**Crystals of space group P4mm that contain boron and their calculated density, lattice parameter a, formation energy and density of states near the Fermi level**

The table below gives density, lattice parameter a, formation energy and density of states near the Fermi level for 8 crystals of space group P4mm that contain boron. All values were obtained from PBE calculations carried out in VASP 6.6.1.

```
crystal,density (g/cm³),a (Å),formation energy (eV/atom),DOS within 0.2 eV of the Fermi level (states/eV per atom)
ScB5P,2.6,4.104,0.036,0.31
LaB5P,4.3,4.194,-0.171,0.29
ZrHfCo6B,9.7,3.848,-0.353,0.68
ZrHfCu6B,8.9,3.736,-0.007,0.79
ZrHfPt6B,16.9,3.936,-0.873,0.30
SmB5P,4.8,4.238,-0.131,1.08
ZrHfIr6B,17.7,4.099,-0.752,0.40
ZrHfNi6B,9.4,3.617,-0.469,0.46
```

Crystals with a higher density tend to have a lower formation energy, although the trend is not strict. An example that departs from the trend is ZrHfCu6B. Its density of 8.9 g/cm³ lies above the 4.3 g/cm³ of LaB5P, yet its formation energy is higher: -0.007 eV/atom against -0.171 eV/atom. Averaged over the 5 crystals that contain zirconium, the density is 12.5 g/cm³. For the remaining crystals, the average is 3.9 g/cm³. Of all entries, ZrHfIr6B shows the highest density and ScB5P the lowest, at 17.7 g/cm³ and 2.6 g/cm³ respectively.